Using VASP and the PBEsol method, we computed the substitution energy, distance to the site's neighbours and density of states near the Fermi level for 14 sulfur-doped crystals, and the table gathers them in one place.

```
crystal    crystal structure                                                              defect  substitution energy (eV)  mean distance to neighbours (Å)  DOS within 0.4 eV of the Fermi level (states/eV per atom)
HfTiN2                  Pmmm  S-doped, +0.5% biaxial strain in the (100) plane, cell of 32 atoms                     2.207                             2.40                                                      0.373
WP                    I4_1md                                           S-doped, cell of 36 atoms                     0.858                             2.45                                                      0.511
Nb2N                   P-31m                                           S-doped, cell of 27 atoms                     2.753                             2.30                                                      0.493
MoN                 P6_3/mmc                                           S-doped, cell of 32 atoms                     2.070                             2.30                                                      0.448
TaNb2CN2                I4mm                                           S-doped, cell of 30 atoms                     1.919                             2.49                                                      0.388
KB6                    Pm-3m                                           S-doped, cell of 28 atoms                    −1.354                             1.95                                                      0.116
HfTaNb2N4               P3m1                                           S-doped, cell of 32 atoms                     3.470                             2.35                                                      0.258
TiMoP2                  Imm2                                           S-doped, cell of 36 atoms                    −0.055                             2.46                                                      0.309
TaNb3N4                P-6m2                                           S-doped, cell of 32 atoms                     2.286                             2.33                                                      0.111
HfNbCN                  P3m1                                           S-doped, cell of 36 atoms                     2.442                             2.39                                                      0.228
In3AsPN                 P3m1                                           S-doped, cell of 24 atoms                    −0.777                             2.60                                                      0.122
Cu2SeBr                  R3m                                           S-doped, cell of 28 atoms                     0.231                             2.19                                                      0.561
Rb2SbCl6               Fm-3m                                           S-doped, cell of 36 atoms                     1.660                             2.31                                                      0.198
Zr2As3Se                P4mm                                           S-doped, cell of 24 atoms                    −0.221                             2.77                                                      0.247
```

Knowing the density of states near the Fermi level of a crystal here tells us little about its substitution energy. Of all the crystals in the table, S-doped Cu2SeBr has the highest density of states near the Fermi level, at 0.561 states/eV per atom, and S-doped TaNb3N4 has the lowest, at 0.111 states/eV per atom. The defects are neutral, and the energies listed assume that atoms are exchanged with the pure elements.